Here we look at 15 films with (010) faces. For each one, the table gives the mean nearest-neighbour distance and minimum direct gap, calculated with PBEsol using VASP.

| crystal | crystal structure | film | mean nearest-neighbour distance (Å) | minimum direct gap (eV) |
|---|---|---|---|---|
| LaAsTe(010) | Pnma | 4.1 Å | 2.763 | 0.5 |
| ZnCdHgTe3(010) | Imm2 | 9.0 Å | 2.689 | 1.1 |
| MgPbS2(010) | Pmmn | 8.5 Å | 2.644 | 1.6 |
| AgIrTe4(010) | P2_1/c | 6.6 Å | 2.639 | 0.3 |
| Hg4TeSeS2(010) | Cm | 10.8 Å | 2.556 | 0.4 |
| Ag2Se(010) | Cmcm | 3.9 Å | 2.486 | 2.0 |
| Al3InAs4(010) | Cm | 4.1 Å | 2.429 | 2.0 |
| AlInBSb3(010) | Cm | 4.2 Å | 2.384 | 1.2 |
| Sc3Al2N5(010) | Immm | 6.6 Å | 2.101 | 0.8 |
| ScInN2(010) | Pmc2_1 | 18.3 Å | 2.086 | 1.7 |
| AlB3As2P2(010) | Cm | 3.4 Å | 1.956 | 1.3 |
| HfTiO4(010) | Pc | 14.2 Å | 1.903 | 2.7 |
| HfSiO4(010) | Cmmm | 16.3 Å | 1.848 | 1.4 |
| MgSiN2(010) | Pna2_1 | 16.2 Å | 1.806 | 3.3 |
| SnSiO4(010) | Pc | 16.0 Å | 1.684 | 2.8 |

There is a tendency here: a larger minimum direct gap usually goes along with a smaller mean nearest-neighbour distance. Here is one case that does not fit: the minimum direct gap is 1.6 eV for MgPbS2(010) and 0.8 eV for Sc3Al2N5(010), while the mean nearest-neighbour distance is 2.644 Å for MgPbS2(010) and 2.101 Å for Sc3Al2N5(010), so MgPbS2(010) has the larger mean nearest-neighbour distance of the two. Here is one more case that breaks the pattern. The minimum direct gap is larger for Ag2Se(010) (2.0 eV) than for AlB3As2P2(010) (1.3 eV), yet the mean nearest-neighbour distance of Ag2Se(010), 2.486 Å, is larger than the 1.956 Å found for AlB3As2P2(010). The mean nearest-neighbour distance runs from 1.684 Å for SnSiO4(010) up to 2.763 Å for LaAsTe(010).